Electron affinity, minimum direct gap and ionisation energy across films with (010) faces, calculated values

Below are the electron affinity, minimum direct gap and ionisation energy for 10 films with (010) faces. All values come from PBEsol calculations that I ran in CP2K 2026.2. The geometries come from an earlier relaxation with PBE.

```
crystal          crystal structure    film  electron affinity (eV)  minimum direct gap (eV)  ionisation energy (eV)
Sc4AlInN6(010)                Cmmm  13.4 Å                     3.5                     0.35                     3.9
HfTi2Si3C6(010)                 Cm  14.5 Å                     3.8                     0.86                     4.3
Cd5Te4Se(010)                  R3m   9.3 Å                     4.1                     1.30                     5.4
HfPbS3(010)                   Pnma   5.7 Å                     4.2                     1.72                     5.8
ZrTiN2O(010)                    Cc   5.4 Å                     4.1                     1.84                     5.9
Si2GeN4(010)                P2_1/m   7.5 Å                     5.1                     0.90                     6.0
AlInO3(010)                     Cc  12.3 Å                     4.6                     2.00                     6.5
HfGeO4(010)                   Cmmm  10.0 Å                     6.4                     0.67                     7.1
HfTiO4(010)                     Pc  10.0 Å                     4.5                     2.98                     7.4
HfSnO4(010)                   Cmmm   6.9 Å                     5.3                     2.40                     7.7
```

HfTiO4(010) has the largest minimum direct gap in the table, at 2.98 eV, and Sc4AlInN6(010) the smallest minimum direct gap, at 0.35 eV. I see a tendency for the minimum direct gap to follow the ionisation energy: where the ionisation energy is higher, the minimum direct gap is mostly larger too. One exception is HfGeO4(010): its ionisation energy is higher than that of HfPbS3(010) (7.1 eV against 5.8 eV), yet its minimum direct gap is smaller (0.67 eV against 1.72 eV). I split the table into the 5 crystals that contain oxygen and the remainder. The mean minimum direct gap is 1.98 eV in the first group and 1.03 eV in the second.